## Young's modulus and density, crystals of two elements

Calculated with PET-OMat-S in UPET: Young's modulus and density for 14 crystals of two elements.

<table>
<tr><th>crystal</th><th>Young's modulus (GPa)</th><th>density (g/cm³)</th></tr>
<tr><td>KN3 (R-3m)</td><td>13</td><td>1.582</td></tr>
<tr><td>MgCl2 (P6_3/mmc)</td><td>30</td><td>1.988</td></tr>
<tr><td>CaHg (CsCl type)</td><td>47</td><td>7.274</td></tr>
<tr><td>HfGa4 (Im-3m)</td><td>49</td><td>6.261</td></tr>
<tr><td>Mg3As2 (P-3m1)</td><td>58</td><td>3.431</td></tr>
<tr><td>Li2Al (Cmcm)</td><td>61</td><td>1.387</td></tr>
<tr><td>AlAs (wurtzite)</td><td>101</td><td>3.592</td></tr>
<tr><td>Cu3Au (Cu3Au type)</td><td>114</td><td>12.024</td></tr>
<tr><td>Si7Sn (Amm2)</td><td>123</td><td>2.964</td></tr>
<tr><td>GaP (Pa-3)</td><td>136</td><td>4.351</td></tr>
<tr><td>TaC (P6_3mc)</td><td>153</td><td>11.335</td></tr>
<tr><td>Co3Cu (Cmmm)</td><td>211</td><td>8.998</td></tr>
<tr><td>CrFe3 (P-6m2)</td><td>243</td><td>8.611</td></tr>
<tr><td>TaW7 (P-4m2)</td><td>308</td><td>18.283</td></tr>
</table>

A higher density generally goes with a higher Young's modulus here, though not in every case. Compare CaHg and Si7Sn. CaHg has a higher density (7.274 g/cm³ vs 2.964 g/cm³), but its Young's modulus is lower: 47 GPa vs 123 GPa. TaW7 has the highest density at 18.283 g/cm³. Li2Al has the lowest density at 1.387 g/cm³.